Computed distance to the site's neighbours and change in volume per atom of point defects in crystals that contain aluminium

The following distance to the site's neighbours and change in volume per atom of 9 point defects in crystals that contain aluminium were calculated with MACE at the MACE-MPA-0 level.

| crystal | crystal structure | defect | mean distance to neighbours (Å) | change in volume (%) |
|---|---|---|---|---|
| Al2GaInN4 | Pm | 6.25% C | 1.9858 | 0.5 |
| Al3InC3 | P-6m2 | 8.33% N | 2.0656 | −0.9 |
| AlGa2N3 | Cm | 16.7% Mg | 2.0670 | 0.9 |
| Al2BP3 | P3m1 | Si-doped, cell of 24 atoms | 2.2460 | −1.7 |
| Al4AsN3 | P-43m | Si-doped, cell of 32 atoms | 2.5048 | 5.1 |
| AlGa2AsP2 | I-4m2 | Sn-doped, cell of 30 atoms | 2.5862 | 1.2 |
| Al8CdCu3 | Cmmm | Au-doped, cell of 24 atoms | 2.6288 | 2.1 |
| GaAlAs2 | I-4m2 | Sn-doped, cell of 32 atoms | 2.6333 | 0.9 |
| SrAl4 | I4/mmm | 12.5% Ge | 2.6598 | −1.1 |

No clear link between distance to the site's neighbours and change in volume per atom appears among these crystals.